VASP was used with PBEsol to calculate the density and effective hole mass of the 10 crystals of three elements tabulated below.

```
crystal	density (g/cm³)	hole mass (mₑ)
Ta2NbN5 (Cmc2_1)	8.6	0.5
Tl2CO3 (P6_3/mcm)	8.0	0.4
HfGeO3 (P4mm)	7.4	0.7
InTlTe5 (I-4)	6.8	0.2
ZrWO5 (Pm)	6.1	2.0
Li3BiTe3 (R3c)	5.3	0.6
SrTiO3 (Imma)	5.2	1.5
ZnBe2N2 (P-3m1)	4.8	0.6
NaAgO (I4/mmm)	4.8	3.4
Sc4GaN5 (R3m)	3.9	2.2
```

The highest density in the table belongs to Ta2NbN5 (8.6 g/cm³), and the lowest to Sc4GaN5 (3.9 g/cm³). Sorting the table by effective hole mass shows that the density is mostly lower where the effective hole mass is larger, though not in every case. ZrWO5 and ZnBe2N2 go against this tendency. The effective hole mass of ZrWO5 is larger (2.0 mₑ compared with 0.6 mₑ), but its density, at 6.1 g/cm³, is higher than the 4.8 g/cm³ of ZnBe2N2. The same holds for Ta2NbN5 compared with InTlTe5: although the effective hole mass of Ta2NbN5 (0.5 mₑ) is larger than that of InTlTe5 (0.2 mₑ), the density of Ta2NbN5 is higher, at 8.6 g/cm³ against 6.8 g/cm³.